Computed formation energy and net spin moment per atom for crystals of space group C2 that contain oxygen

The formation energy and net spin moment per atom shown here for 10 crystals of space group C2 that contain oxygen come from PBE+U calculations run in VASP 6.6.1.

| crystal | formation energy (eV/atom) | net moment per atom (μB) |
|---|---|---|
| Mn9Ni3O16 | -1.83 | 0.11 |
| Mg2Mn9ZnO16 | -2.18 | 0.18 |
| Ba6MnCo3O12 | -2.33 | 0.27 |
| Li5Cr2Fe5O12 | -2.01 | 0.54 |
| Mg2VFeO5 | -2.39 | 0.22 |
| LiV2InO7 | -2.31 | 0.00 |
| V8ZnCu3O16 | -2.14 | 0.04 |
| Sr4Fe9O17 | -2.09 | 0.20 |
| BaCo2Bi2O7 | -1.74 | 0.00 |
| Ba3Fe2Si4O14 | -3.01 | 0.00 |

The formation energy hardly tells Ba6MnCo3O12 and LiV2InO7 apart (-2.33 eV/atom against -2.31 eV/atom). The net spin moment per atom does, with 0.27 μB against 0.00 μB. In this table, the formation energy and the net spin moment per atom don't seem to be related in any clear way.